Each of the 9 crystals that contain tungsten in the table was calculated with PET-MAD-S 1.6 in UPET, and the columns give the resulting formation energy and volume per atom.

```
crystal  structure  formation energy (eV/atom)  volume per atom (Å³)
WMoB8         Pmmm                     -0.1942                   8.4
ThWB4         Cmmm                     -0.6105                  11.2
WMo3N2        Imm2                     -0.2949                  12.1
NbWSi4        C2/m                     -0.3823                  13.9
VW           Fd-3m                     -0.1298                  14.8
WGe          P2_13                      0.1476                  15.3
AlW3          Immm                      0.0267                  15.6
W2Mo3         Fmmm                      0.0001                  15.9
WSn2        P6_222                      0.5631                  19.2
```

The formation energy generally follows the volume per atom: a larger volume per atom mostly comes with a higher formation energy. Compare NbWSi4 and WMoB8: the volume per atom is 13.9 Å³ for NbWSi4 and 8.4 Å³ for WMoB8, yet the formation energy of NbWSi4, -0.3823 eV/atom, is lower than that of WMoB8, -0.1942 eV/atom. The highest formation energy in the table belongs to WSn2 (0.5631 eV/atom), the lowest to ThWB4 (-0.6105 eV/atom).